Density and volume per atom of crystals that contain bismuth

Here we look at 9 crystals that contain bismuth. Their density and volume per atom were calculated in VASP 6.6.1 with PBE, and the table below shows the results. Unlike the other columns, the mean atomic mass was not calculated but simply follows from the formula of each crystal.

\begin{tabular}{lrrr}
\hline
crystal & mean atomic mass (u) & density (g/cm³) & volume per atom (Å³) \\
\hline
ReBi2 (I4/mmm) & 201.39 & 12.950 & 25.82 \\
BiAs (Cmcm) & 141.95 & 8.335 & 28.28 \\
Bi2Se3 (C2/m) & 130.97 & 6.951 & 31.29 \\
B2Bi3 (F-43m) & 129.71 & 9.017 & 23.89 \\
Ge2Bi2S (Cmc2\_1) & 119.06 & 6.248 & 31.64 \\
Sr3Bi (P-62m) & 117.96 & 3.488 & 56.16 \\
BiSe4 (P4mm) & 104.97 & 6.024 & 28.94 \\
PbBiH3 (cubic perovskite) & 83.84 & 8.479 & 16.42 \\
Ge2BiP3 (P-3m1) & 74.53 & 6.324 & 19.57 \\
\hline
\end{tabular}

Of all the crystals here, Sr3Bi has the largest volume per atom (56.16 Å³), while PbBiH3 has the smallest (16.42 Å³). There is a general tendency in the table for the volume per atom to decrease as the density increases. You can see an exception in ReBi2 and PbBiH3: ReBi2 has the higher density of the two, 12.950 g/cm³ compared with 8.479 g/cm³, and still its volume per atom (25.82 Å³) is larger than that of PbBiH3 (16.42 Å³). The higher density of ReBi2 comes from the mass of its atoms, not from tighter packing: its volume per atom is in fact larger than that of PbBiH3, but its mean atomic mass of 201.39 u exceeds the 83.84 u of PbBiH3 by enough to reverse the order. Compare also BiAs with Ge2BiP3. Although BiAs has the higher density, 8.335 g/cm³ as opposed to 6.324 g/cm³, the volume per atom of BiAs is larger: 28.28 Å³ against 19.57 Å³ for Ge2BiP3. Although BiAs has the larger volume per atom, it is the denser of the two, because its atoms are heavier on average: 141.95 u against 74.53 u for Ge2BiP3. Since density is the mean atomic mass divided by the volume per atom, this difference in mass accounts for the result.